Computed values of mean nearest-neighbour distance, density and band gap for crystals of space group P6_3/mmc that contain chlorine

Using PBEsol in Quantum ESPRESSO 7.5, the mean nearest-neighbour distance, density and band gap were calculated for 14 crystals of space group P6_3/mmc that contain chlorine, and these values make up the table below.

```
crystal  mean nearest-neighbour distance (Å)  density (g/cm³)  band gap (eV)
CsMgCl3                                2.713             3.18            5.2
CsCuCl3                                2.633             4.00            0.0
MgCl2                                  2.415             2.06            3.5
SrHCl                                  2.596             3.60            3.4
CsTaCl3                                2.724             5.29            0.0
CsVCl3                                 2.653             3.76            0.0
CsNiCl3                                2.605             3.90            0.9
BaHCl                                  2.774             4.30            2.9
CaHCl                                  2.438             2.60            3.4
CsCl                                   3.366             2.78            4.6
PbHCl                                  2.553             7.09            0.0
SrClF                                  2.634             3.90            5.4
CsNbCl3                                2.729             4.16            0.0
NaCl                                   2.730             1.80            4.7
```

There is a tendency in the table for a larger band gap to go together with a lower density, even if not every crystal fits it. An example that breaks the trend is SrClF, whose band gap of 5.4 eV is larger than the 3.4 eV of CaHCl, but whose density of 3.90 g/cm³ is higher than the 2.60 g/cm³ of CaHCl.